## Band gaps for crystals that contain oxygen

For 14 crystals that contain oxygen I ran AM05 calculations in VASP. The table shows the resulting band gaps. All geometries had been relaxed with PBE before I ran these calculations. The mean atomic mass column comes straight from the chemical formula, not from the calculations.

```
crystal,structure,mean atomic mass (u),band gap (eV)
YSc3O6,R3,32,4.25
Sr2HfO4,Pbam,60,3.45
LiTa2HO6,R3,47,3.30
Ba2ZrTiO6,P4/mmm,51,2.14
Li2GaInO4,P-6m2,33,2.09
TiO2,I4_1/amd,27,2.03
MgSnO2,Imma,44,1.81
SnO2,I4_1/amd,50,1.29
MnCrO2,I4_1/amd,35,0.00
Ba2TiPbO6,P4/mmm,63,0.00
PdGeO2,Imma,53,0.00
CaCoSO,Cmcm,37,0.00
Hf3NbO8,I-42m,63,0.00
CaRuSO2,P4/mmm,41,0.00
```

I can't see any clear relation between the mean atomic mass and the band gap in this table.